The table below lists the change in volume per atom and distance to the site's neighbours of 16 point defects in crystals that contain niobium, as calculated with PBEsol in Quantum ESPRESSO.

| crystal | crystal structure | defect | change in volume (%) | mean distance to neighbours (Å) |
|---|---|---|---|---|
| NaNbO3 | R3c | 25% Zn | -2.92 | 2.394 |
| NbAs | I4_1md | 25% Mo | -2.18 | 2.584 |
| LiNbO2 | P6_3/mmc | 12.5% Ti | -0.65 | 2.084 |
| Nb2C | CdI2 type | W-doped, cell of 27 atoms | -0.61 | 2.132 |
| TaNbN2 | P-6 | 16.7% W | -0.36 | 1.993 |
| TaNb3As2P2 | Pmm2 | 25% S | -0.34 | 2.527 |
| TaNb5As3P3 | C2 | S-doped, cell of 36 atoms | -0.08 | 2.537 |
| TaNbO5 | Pm | 5% Cl | 0.74 | 2.423 |
| Nb2W3C2N3 | P3m1 | 25% Hf | 0.90 | 2.330 |
| HfNb2CN2 | P-3m1 | 12.5% Zr | 1.10 | 2.262 |
| NbSiC2 | R3m | Ga-doped, cell of 28 atoms | 1.23 | 2.073 |
| Nb6AlSb | Pm-3 | 25% Pb | 1.25 | 2.985 |
| Ti2TaNbRu4 | P4/mmm | 25% Hf | 1.89 | 2.735 |
| Nb2CN | P-6m2 | 12.5% Sb | 3.69 | 2.434 |
| TaNbCN | Pmm2 | 25% P | 6.67 | 2.463 |
| RbKNb2O6 | Amm2 | 8.33% N | 17.58 | 2.009 |

At one end of the range lies Nb6AlSb with 25% Pb, whose distance to the site's neighbours of 2.985 Å is the largest in the table. At the other end lies TaNbN2 with 16.7% W, with 1.993 Å. If the crystals are sorted by change in volume per atom, the values of distance to the site's neighbours show no recognisable trend. Although the change in volume per atom is almost equal for Ga-doped NbSiC2 (1.23 %) and Nb6AlSb with 25% Pb (1.25 %), a clear difference in distance to the site's neighbours is found, 2.073 Å compared with 2.985 Å.